The defect formation energy and maximum shift of a host atom of 14 point defects in crystals that contain molybdenum are listed in the table below. All values were calculated at the PBE+D3(BJ) level with VASP.

| crystal | crystal structure | defect | defect formation energy (eV) | max. shift of a host atom (Å) |
|---|---|---|---|---|
| MoSeS | Cm | Mo vacancy (site 2 of 3), cell of 26 atoms | 6.736 | 0.24 |
| WMoS4 | P-6m2 | Mo interstitial, cell of 25 atoms | 2.412 | 0.96 |
| TiWMo2Se8 | P-6m2 | Mo vacancy, cell of 35 atoms | 5.498 | 0.04 |
| Mo4SeS7 | Pm | S vacancy (site 5 of 7), cell of 23 atoms | 3.363 | 0.04 |
| WMo3S8 | Pmm2 | W interstitial, cell of 25 atoms | 3.044 | 0.96 |
| WMoSe2S2 | P3m1 | W vacancy, cell of 23 atoms | 5.163 | 0.17 |
| VMoTe2S2 | P3m1 | H interstitial, cell of 25 atoms | -0.170 | 0.07 |
| TaMoTe2S2 | P-6m2 | O interstitial, cell of 25 atoms | -0.546 | 0.71 |
| WMoTeSe3 | P3m1 | Mo vacancy (next to 6 Se), cell of 35 atoms | 5.359 | 0.05 |
| NbMoSe2S2 | P-6m2 | Mo-on-Nb antisite, cell of 24 atoms | 0.509 | 0.04 |
| NbMo3SeS7 | P3m1 | Mo vacancy (site 1 of 3), cell of 35 atoms | 5.768 | 0.18 |
| Mo2TeSe2S | P3m1 | Mo vacancy (next to 3 Se and 3 Te), +1.6% biaxial strain in the (0001) plane, cell of 23 atoms | 3.811 | 0.14 |
| Mo4Se7S | P3m1 | Mo vacancy (site 2 of 4), cell of 35 atoms | 5.375 | 0.04 |
| W3MoSe8 | P-6m2 | W vacancy (site 1 of 2), cell of 35 atoms | 4.887 | 0.05 |

Within this set, the defect formation energy and the maximum shift of a host atom appear to be unrelated. For the 10 crystals that contain selenium, the maximum shift of a host atom averages 0.10 Å, against 0.67 Å for all other entries.

The energies reported for the defects, which are all neutral, correspond to the exchange of atoms with the pure elements.